The data set contains 13 crystals of space group P-6m2. For each, the minimum optical phonon frequency and elastic constant C12 were calculated with PET-OMat-S, using UPET.

| crystal | min. optical phonon at Γ (cm⁻¹) | C12 (GPa) |
|---|---|---|
| In2NiCu2Pd | −43.6 | 278 |
| Ta5MoN6 | 62.6 | 196 |
| Co4WMo | −36.4 | 130 |
| TaNb4P5 | 90.9 | 120 |
| VWB4 | 105.8 | 110 |
| TiWSN | 61.0 | 104 |
| ScGa3C3 | 52.0 | 103 |
| Zn3Pt3Sn2 | 26.7 | 102 |
| Hf2NCl | 75.3 | 89 |
| Sc2AlSb3 | 51.4 | 43 |
| Lu2AlAs3 | 37.2 | 43 |
| Na6CS | 67.4 | 33 |
| Rb6AsP | 35.8 | 11 |

Within the table, the minimum optical phonon frequency is highest for VWB4, at 105.8 cm⁻¹, and lowest for In2NiCu2Pd, at −43.6 cm⁻¹. Within the present data, the elastic constant C12 gives little indication of the minimum optical phonon frequency. Phonon frequencies are listed with imaginary values shown as negative numbers. Any such value means that the structure, as given, is not stable.